# Calculated surface energy, electron affinity and ionisation energy of films that contain palladium

Listed below are 8 films that contain palladium. For each, the surface energy, electron affinity and ionisation energy were calculated with PBEsol, using the unnamed code.

```
crystal	crystal structure	film	surface energy (J/m²)	electron affinity (eV)	ionisation energy (eV)
PdSe2(110)	Pa-3	4.5 Å	0.50	5.00	5.1
PdS2(010)	Pbca	5.6 Å	0.41	4.87	5.6
PdPtTe4(010)	P2_1/c	6.8 Å	0.33	4.68	4.9
TiPdSi2(010)	Pmc2_1	4.8 Å	1.44	4.57	4.8
TiPdSi(110)	half-Heusler	8.2 Å	2.23	4.05	4.2
ScPdSb(110)	half-Heusler	4.4 Å	1.31	3.55	4.0
ThPdSn(110)	half-Heusler	9.5 Å	1.47	3.36	3.5
K4PdPt(11-20)	R-3m	10.7 Å	0.24	2.07	3.0
```

The electron affinity ranges from 2.07 eV for K4PdPt(11-20) to 5.00 eV for PdSe2(110). The ionisation energy and the electron affinity tend to rise together. Where the ionisation energy is higher, the electron affinity is mostly larger too. Against the trend, the electron affinity of PdS2(010) is smaller than that of PdSe2(110), at 4.87 eV against 5.00 eV. This holds although the ionisation energy of PdS2(010) is higher, at 5.6 eV against 5.1 eV.